### Crystals of space group P3m1 that contain tellurium: density and lattice parameter a

For 6 crystals of space group P3m1 that contain tellurium, density and lattice parameter a were computed. The method was PBE+D4, and the program was VASP 6.6.1. The table shows the results. Unlike the other values, the mean atomic mass is fixed by the formula.

```
crystal	density (g/cm³)	a (Å)	mean atomic mass (u)
Ga2SiTe	4.84	4.12	73.8
Cd2TeS	5.37	4.37	96.1
Ga3InTe4	5.62	4.12	104.3
ZnHgTeS	6.54	4.24	106.4
Sb6Te5Se	6.61	4.26	120.6
Bi2Sb4Te5Se	7.21	4.30	135.2
```

Bi2Sb4Te5Se has the highest density in the table, 7.21 g/cm³. The lowest density belongs to Ga2SiTe, with 4.84 g/cm³. In this table, the ranking by mean atomic mass matches the ranking by density exactly.